### Calculated band gap, ionisation energy, electron affinity and surface energy of films with (100) faces that contain tellurium

This section reports calculated band gap, ionisation energy, electron affinity and surface energy for 9 films with (100) faces that contain tellurium. All values were obtained with PBEsol as implemented in VASP.

```
crystal,crystal structure,film,band gap (eV),ionisation energy (eV),electron affinity (eV),surface energy (J/m²)
Zn5Te2Se3(100),Imm2,6.2 Å,1.733,5.483,3.751,0.387
Cd5Te4Se(100),I-4m2,4.5 Å,1.728,5.383,3.654,0.242
Cd3TeSeS(100),Imm2,6.5 Å,1.241,5.350,4.108,0.348
Cd3Te2Se(100),I-4m2,9.0 Å,1.280,5.338,4.058,0.276
Pb4Te3S(100),C2/m,14.5 Å,0.981,5.198,4.218,0.467
Cd4HgTe5(100),I-4,20.5 Å,0.631,5.113,4.482,0.483
Te8Se(100),C2,3.7 Å,1.014,5.003,3.989,0.184
MgZn2Hg2Te5(100),I-4m2,6.7 Å,0.912,4.931,4.019,0.283
LaAlTe3(100),I-4m2,4.4 Å,0.479,4.644,4.165,0.358
```

There is a general tendency for the surface energy to be higher in crystals with a larger electron affinity. Not every pair follows the trend, however. Cd3Te2Se(100) has a larger electron affinity than Zn5Te2Se3(100), with 4.058 eV compared with 3.751 eV, but its surface energy of 0.276 J/m² is lower than the 0.387 J/m² of Zn5Te2Se3(100). Averaged over the 5 crystals that contain selenium, the surface energy is 0.287 J/m². For the others, the average is 0.398 J/m².